Crystals that contain strontium, Sommerfeld coefficient, maximum lasting d-shell moment, maximum instantaneous d-shell moment and quasiparticle mass enhancement

For 19 crystals that contain strontium I computed the Sommerfeld coefficient, maximum lasting d-shell moment, maximum instantaneous d-shell moment and quasiparticle mass enhancement using PBEsol+DMFT as implemented in w2dynamics. The values are collected below. I used structures relaxed with r2SCAN as input for these calculations. The calculations assume a paramagnet at 600 K.

```
crystal             structure  Sommerfeld coefficient γ (mJ/(K²·mol of atoms))  max. lasting moment of a d shell (μB)  max. instantaneous moment of a d shell (μB)  mass enhancement
SrRhGe3                  I4mm                                             0.84                                    0.0                                        1.136             1.026
Sr2Cu3O5                 Cmmm                                             1.04                                    0.3                                        0.907             3.096
Sr3Ru2O7               I4/mmm                                             4.92                                    1.2                                        1.834             2.615
Sr2CuS2O                 Immm                                             0.47                                    0.0                                        0.407             1.004
Sr3V2O7                I4/mmm                                             1.33                                    0.4                                        1.574             1.695
BaSrCu6O8                Immm                                             3.09                                    0.5                                        0.909             3.237
SrVO3        cubic perovskite                                             1.56                                    0.4                                        1.578             1.640
Sr2MoO4                I4/mmm                                             1.75                                    0.9                                        1.854             2.048
SrLaNb2O6               I-42m                                             1.42                                    0.3                                        1.556             1.281
SrCa5V4O14               Amm2                                             1.20                                    0.5                                        1.602             1.646
SrTaNiAs2               I-4m2                                             2.15                                    0.1                                        0.991             1.106
Sr2NiCuP2               P-6m2                                             0.93                                    0.1                                        0.954             1.359
SrCu3O4                  Cmmm                                             3.18                                    0.5                                        0.910             3.433
BaSrNb2O6               Fm-3m                                             0.82                                    0.2                                        1.490             1.217
Sr3Ca3V4O14              Cmmm                                             1.30                                    0.6                                        1.630             1.694
SrCaNi8Sn4               I422                                             1.93                                    0.1                                        0.956             1.355
BaSrRu2O6                Imm2                                             7.16                                    1.2                                        1.827             2.424
BaSrCuO3                 Pmmm                                             0.56                                    0.3                                        0.903             1.646
Sr2ZrNbO6                I4/m                                             1.01                                    0.3                                        1.470             1.339
```

SrCu3O4 has the largest quasiparticle mass enhancement in the table, 3.433, and Sr2CuS2O the smallest, 1.004. Crystals with a larger maximum lasting d-shell moment mostly have a larger quasiparticle mass enhancement as well, though not without exceptions. An exception I find is SrCa5V4O14, whose maximum lasting d-shell moment (0.5 μB) is larger than that of Sr2Cu3O5 (0.3 μB) while its quasiparticle mass enhancement (1.646) is smaller than that of Sr2Cu3O5 (3.096). Averaged over the 15 crystals that contain oxygen, the quasiparticle mass enhancement is 2.001. For the rest it is 1.212.